# Calculated surface energy and mean nearest-neighbour distance of films with (10-10) faces that contain ruthenium

Each row is one of 11 films with (10-10) faces that contain ruthenium, and the columns give its surface energy and mean nearest-neighbour distance as calculated with PET-OMat-S using UPET.

```
crystal             crystal structure    film  surface energy (J/m²)  mean nearest-neighbour distance (Å)
RuRe(10-10)                     P-3m1   9.5 Å                    2.8                               2.6500
Co3IrRu2(10-10)                 P-3m1   6.8 Å                    2.5                               2.4828
Ni2RuSi6(10-10)                 P-3m1  10.0 Å                    1.3                               2.3336
TiNbAl2Ru4(10-10)                R-3m   6.2 Å                    2.7                               2.5335
Ru(10-10)                         hcp   9.3 Å                    2.8                               2.6323
NiRuSi(10-10)                   P-62m   5.8 Å                    2.1                               2.3836
Al2Ru(10-10)                CdI2 type   4.9 Å                    1.5                               2.4801
IrRu(10-10)                     P-3m1   9.4 Å                    2.7                               2.6351
TiNb3Al2Ru6(10-10)              P-3m1   3.8 Å                    2.6                               2.5055
RuMoP(10-10)                    P-62m  21.0 Å                    2.5                               2.3505
ZrRuAs(10-10)                   P-62m  11.3 Å                    1.8                               2.5901
```

Start with the extremes: the mean nearest-neighbour distance is largest for RuRe(10-10), at 2.6500 Å, and smallest for Ni2RuSi6(10-10), at 2.3336 Å. Crystals with a higher surface energy mostly have a larger mean nearest-neighbour distance as well. Not every pair follows this. For Co3IrRu2(10-10) and ZrRuAs(10-10) the surface energy is 2.5 J/m² and 1.8 J/m², and the mean nearest-neighbour distance is 2.4828 Å and 2.5901 Å, so Co3IrRu2(10-10) has the higher surface energy but the smaller mean nearest-neighbour distance.